Crystals of space group P6_3mc that contain lead: elastic constant C33 and lattice parameter a

We begin with a table of 7 crystals of space group P6_3mc that contain lead and their elastic constant C33 and lattice parameter a. The values come from calculations with PET-OMat-S, carried out in UPET.

```
crystal  C33 (GPa)   a (Å)
GePb2C        69.0  4.0964
GePb3C2       77.2  3.9356
Ge3Pb         86.8  4.3095
Si2PbC3      381.6  3.2990
SiPb3         41.7  4.5407
CdPbSe2       60.2  4.3051
GePbC2       293.4  3.5116
```

Among the crystals in the table, SiPb3 has the largest lattice parameter a (4.5407 Å), and Si2PbC3 has the smallest lattice parameter a (3.2990 Å). If we compare the elastic constant C33 with the lattice parameter a, we see a general tendency for a higher elastic constant C33 to come with a smaller lattice parameter a.

We should not read too much into this tendency. For Ge3Pb the elastic constant C33 is 86.8 GPa and for GePb2C it is 69.0 GPa, so Ge3Pb has the higher elastic constant C33. Its lattice parameter a, however, is larger, at 4.3095 Å against 4.0964 Å. On average, the lattice parameter a is 3.7107 Å for the 4 crystals that contain carbon and 4.3851 Å for the rest.